**Calculated density and band gap for crystals that contain oxygen**

For 17 crystals that contain oxygen, the table reports the density and band gap, computed at the PBE level in VASP. The mean atomic mass is determined by the formula and is therefore independent of the method used. It should be kept in mind that PBE generally gives volumes slightly above the measured values. The densities are therefore slightly too low.

```
crystal      structure  mean atomic mass (u)  density (g/cm³)  band gap (eV)
Ba2CuTeO2       P4/mmm                    83              6.0           0.00
BaCaCd2O4       P4/mmm                    58              5.8           0.00
Zn4Se3O           Amm2                    64              5.0           0.00
Ba3TaSn2O9      P4/mmm                    65              7.2           0.00
FeSb2O4       P4_2/mbc                    52              5.4           0.00
K2TaVO6           P4mm                    41              4.5           0.00
CdSn3O4         P4/mmm                    67              6.8           0.00
SrAu2SnO4        P-3m1                    83              7.6           0.00
Ti3GeO8           C2/m                    29              4.6           1.39
Sr2TiSnO6         R-3m                    44              5.6           2.42
Ba2Ti3PbO9        P3m1                    51              6.4           2.56
TaInO4            Cmcm                    60              6.4           2.92
LaLu2NbO7         Cmcm                    63              7.8           3.00
BaSr3Zr4O12         Pm                    48              5.5           3.55
NaLiCO3           C2/m                    15              2.2           4.20
SrMgC2O6        Pmc2_1                    23              3.3           4.27
LuAlO3            R-3c                    50              8.3           5.06
```

- Within the table, the density is highest for LuAlO3, at 8.3 g/cm³, and lowest for NaLiCO3, at 2.2 g/cm³.
- Crystals with a higher mean atomic mass tend to have a higher density as well, although the relation is not strict.
- The tendency does not hold for Ba2CuTeO2 and LuAlO3. Although the mean atomic mass of Ba2CuTeO2 is higher (83 u compared with 50 u), its density, 6.0 g/cm³, is lower than that of LuAlO3, 8.3 g/cm³.
- Density is the mean atomic mass divided by the volume per atom. For Ba2CuTeO2 the volume per atom is 22.92 Å³ and for LuAlO3 it is 10.04 Å³, and this larger volume makes Ba2CuTeO2 less dense than LuAlO3 despite its heavier atoms.
- Another exception is found for Zn4Se3O and Ba2Ti3PbO9. Of the two, Zn4Se3O has the higher mean atomic mass, at 64 u against 51 u, while its density (5.0 g/cm³) is lower than that of Ba2Ti3PbO9 (6.4 g/cm³).
- Compared with Ba2Ti3PbO9, Zn4Se3O has heavier atoms, yet a lower density. The explanation is its volume per atom of 21.36 Å³, which exceeds the 13.31 Å³ of Ba2Ti3PbO9.
- A similar mean atomic mass does not imply a similar density: Zn4Se3O (64 u, 5.0 g/cm³) and LaLu2NbO7 (63 u, 7.8 g/cm³) are an example.